For 16 crystals that contain silver I computed the elastic constant C11, mean nearest-neighbour distance and Young's modulus with PBE in VASP. The table gives the results.

<table>
<tr><th>crystal</th><th>structure</th><th>C11 (GPa)</th><th>mean nearest-neighbour distance (Å)</th><th>Young's modulus (GPa)</th></tr>
<tr><td>AgIO3</td><td>P6_3</td><td>27</td><td>1.9702</td><td>4.45</td></tr>
<tr><td>LiAgCl2</td><td>P3m1</td><td>28</td><td>2.4416</td><td>15.69</td></tr>
<tr><td>NbAg3Se4</td><td>P-43m</td><td>44</td><td>2.5480</td><td>27.55</td></tr>
<tr><td>NaAgCl2</td><td>P4/mmm</td><td>47</td><td>2.8121</td><td>30.37</td></tr>
<tr><td>LiAgBrCl</td><td>P4/mmm</td><td>48</td><td>2.7967</td><td>29.97</td></tr>
<tr><td>Li2AgAu</td><td>Heusler</td><td>55</td><td>2.7206</td><td>41.33</td></tr>
<tr><td>AlGaAg2Te4</td><td>I-4</td><td>57</td><td>2.7001</td><td>44.20</td></tr>
<tr><td>Ag2Cl</td><td>CdI2 type</td><td>60</td><td>2.7937</td><td>34.39</td></tr>
<tr><td>AgSbS2</td><td>R3m</td><td>74</td><td>2.5819</td><td>42.32</td></tr>
<tr><td>InAg3</td><td>P-6m2</td><td>90</td><td>2.9378</td><td>53.71</td></tr>
<tr><td>MgAlAg2</td><td>Heusler</td><td>96</td><td>2.8240</td><td>79.88</td></tr>
<tr><td>Sc2AgAu</td><td>Heusler</td><td>120</td><td>2.9598</td><td>88.85</td></tr>
<tr><td>NiAg3</td><td>Cu3Au type</td><td>128</td><td>2.8308</td><td>81.36</td></tr>
<tr><td>LiTa2AgO6</td><td>R3</td><td>192</td><td>2.0088</td><td>149.60</td></tr>
<tr><td>NaTiAgWO6</td><td>R3</td><td>196</td><td>1.9754</td><td>80.10</td></tr>
<tr><td>GaAgO2</td><td>P6_3/mmc</td><td>217</td><td>2.0489</td><td>123.40</td></tr>
</table>

In general, where the elastic constant C11 is higher, the Young's modulus tends to be higher too. NaTiAgWO6 and Sc2AgAu go against this. NaTiAgWO6 has the higher elastic constant C11 of the two (196 GPa against 120 GPa), but its Young's modulus of 80.10 GPa is lower than the 88.85 GPa of Sc2AgAu. Taking the 4 crystals that contain oxygen separately, I get a mean elastic constant C11 of 158 GPa. The other crystals average 71 GPa. At the top of the range in elastic constant C11 is GaAgO2 with 217 GPa, at the bottom AgIO3 with 27 GPa.